VASP 6.6.1 calculations with PBE gave the densities of the 17 crystals of space group Cm in the table. The mean atomic mass is taken from the formula, not computed.

```json
[
  {"crystal": "Mg", "mean atomic mass (u)": 24.30, "density (g/cm³)": 1.8},
  {"crystal": "B", "mean atomic mass (u)": 10.81, "density (g/cm³)": 2.5},
  {"crystal": "Al6N", "mean atomic mass (u)": 25.13, "density (g/cm³)": 2.7},
  {"crystal": "MgSe", "mean atomic mass (u)": 51.64, "density (g/cm³)": 3.2},
  {"crystal": "Li2ZnO2", "mean atomic mass (u)": 22.25, "density (g/cm³)": 3.3},
  {"crystal": "AlGa2P3", "mean atomic mass (u)": 43.23, "density (g/cm³)": 3.4},
  {"crystal": "Be2Se", "mean atomic mass (u)": 32.33, "density (g/cm³)": 3.5},
  {"crystal": "Al5InAs6", "mean atomic mass (u)": 58.27, "density (g/cm³)": 4.0},
  {"crystal": "ZnS", "mean atomic mass (u)": 48.72, "density (g/cm³)": 4.0},
  {"crystal": "Al3InAs4", "mean atomic mass (u)": 61.93, "density (g/cm³)": 4.1},
  {"crystal": "Al3B2Sb", "mean atomic mass (u)": 37.39, "density (g/cm³)": 4.2},
  {"crystal": "Ga3As2P", "mean atomic mass (u)": 65.00, "density (g/cm³)": 4.7},
  {"crystal": "BaTiO3", "mean atomic mass (u)": 46.64, "density (g/cm³)": 5.7},
  {"crystal": "Ni4Si3", "mean atomic mass (u)": 45.58, "density (g/cm³)": 6.1},
  {"crystal": "BiAsSe", "mean atomic mass (u)": 120.96, "density (g/cm³)": 6.5},
  {"crystal": "RuWO4", "mean atomic mass (u)": 58.15, "density (g/cm³)": 8.6},
  {"crystal": "Al4W5Mo7", "mean atomic mass (u)": 106.17, "density (g/cm³)": 11.3}
]
```

Crystals with a higher density tend to have a higher mean atomic mass. An exception: Al3B2Sb has a higher density than MgSe (4.2 g/cm³ against 3.2 g/cm³), yet its mean atomic mass is lower (37.39 u against 51.64 u). Although its atoms are heavier, MgSe is less dense than Al3B2Sb. The reason is the volume per atom, 26.90 Å³ for MgSe against 14.79 Å³ for Al3B2Sb, since density is mean atomic mass over volume per atom. Al4W5Mo7 has the highest density in the table (11.3 g/cm³), and Mg has the lowest density (1.8 g/cm³).